### Comparing films with (010) faces by electron affinity, minimum direct gap and ionisation energy

The table below lists the electron affinity, minimum direct gap and ionisation energy of 8 films with (010) faces. All values were calculated with HSEsol in VASP. Before these calculations, the structures had been relaxed with a different method, PBE.

```
crystal,crystal structure,film,electron affinity (eV),minimum direct gap (eV),ionisation energy (eV)
ScAlGaN3(010),Imm2,8.8 Å,2.03,3.157,5.191
SiGe(010),Cm,"7.9 Å, H-capped",3.27,1.805,5.076
MgHf2O5(010),Cmcm,10.3 Å,3.30,5.052,8.355
Li4SiGeS6(010),Cm,17.7 Å,3.32,3.503,6.733
YIn2N3(010),Immm,9.7 Å,3.48,1.181,4.662
Sn2Sb2Se5(010),Cm,11.8 Å,3.76,1.525,5.280
BiSeI(010),Pnma,6.3 Å,4.03,2.098,6.127
BiSb(010),P2_1/m,11.2 Å,4.35,0.378,4.731
```

The minimum direct gap mostly follows the ionisation energy, so that a higher ionisation energy tends to come with a larger minimum direct gap. ScAlGaN3(010) and Sn2Sb2Se5(010) are one counterexample. The ionisation energy of Sn2Sb2Se5(010) (5.280 eV) is higher than that of ScAlGaN3(010) (5.191 eV), but the minimum direct gap of Sn2Sb2Se5(010) (1.525 eV) is smaller than that of ScAlGaN3(010) (3.157 eV).